The table below lists lattice parameter a, Young's modulus and density for 6 crystals of space group I-43d, all calculated with PET-MAD-S 1.6 in UPET.

| crystal | a (Å) | Young's modulus (GPa) | density (g/cm³) |
|---|---|---|---|
| Si3N4 | 6.4452 | 387 | 3.480 |
| Sn3N4 | 7.4879 | 117 | 6.521 |
| Ge3N4 | 6.8014 | 281 | 5.783 |
| Si3Sb4 | 9.1904 | 39 | 4.888 |
| La3Pt3Sb4 | 10.0219 | 81 | 9.825 |
| La3Pt3As4 | 9.6049 | 101 | 9.757 |

Roughly speaking, lattice parameter a runs against Young's modulus: a higher Young's modulus mostly goes with a smaller lattice parameter a. La3Pt3Sb4 and Si3Sb4 don't fit this. The Young's modulus of La3Pt3Sb4 is higher (81 GPa vs. 39 GPa), but its lattice parameter a of 10.0219 Å is larger than the 9.1904 Å of Si3Sb4. The 3 crystals that contain nitrogen have a mean Young's modulus of 262 GPa. For the others the mean is 74 GPa.